# Table of surface energy and mean nearest-neighbour distance for films with (100) faces

Below are surface energy and mean nearest-neighbour distance of 15 films with (100) faces. We calculated them with GPAW at the PBEsol level.

| crystal | crystal structure | film | surface energy (J/m²) | mean nearest-neighbour distance (Å) |
|---|---|---|---|---|
| NiGe(100) | Pnma | 10.7 Å | 2.05 | 2.34 |
| In2CuPS2(100) | I-4m2 | 6.0 Å | 0.66 | 2.38 |
| Si3Sn2C(100) | Imm2 | 11.2 Å | 0.61 | 2.14 |
| CsCNO(100) | Pnma | 7.8 Å | 0.09 | 1.66 |
| HfSiO4(100) | P-42_1m | 4.5 Å | 0.45 | 1.70 |
| TiSi(100) | Cmmm | 9.1 Å | 1.76 | 2.62 |
| AlCuRu2(100) | Pmn2_1 | 6.5 Å | 1.87 | 2.55 |
| ZnP2(100) | Pna2_1 | 13.8 Å | 0.62 | 2.23 |
| TaAsP(100) | C2/m | 4.0 Å | 1.34 | 2.51 |
| Al2InP3(100) | I-4m2 | 4.0 Å | 0.73 | 2.33 |
| LaSbTe(100) | P4/nmm | 8.7 Å | 0.80 | 3.04 |
| CuAgS(100) | Cmcm | 3.9 Å | 0.35 | 2.22 |
| Ga3Co(100) | P4_2/mnm | 9.3 Å | 1.75 | 2.36 |
| NbGa3(100) | I4/mmm | 5.7 Å | 1.82 | 2.68 |
| Al2Cu(100) | C2/m | 15.9 Å | 1.27 | 2.57 |

Of all entries, NiGe(100) has the highest surface energy, 2.05 J/m². CsCNO(100) has the lowest one, 0.09 J/m². A higher surface energy mostly goes with a larger mean nearest-neighbour distance here. An example against the trend: NiGe(100) has a surface energy of 2.05 J/m², LaSbTe(100) one of 0.80 J/m². The mean nearest-neighbour distance of NiGe(100) is 2.34 Å, which is smaller than 3.04 Å for LaSbTe(100).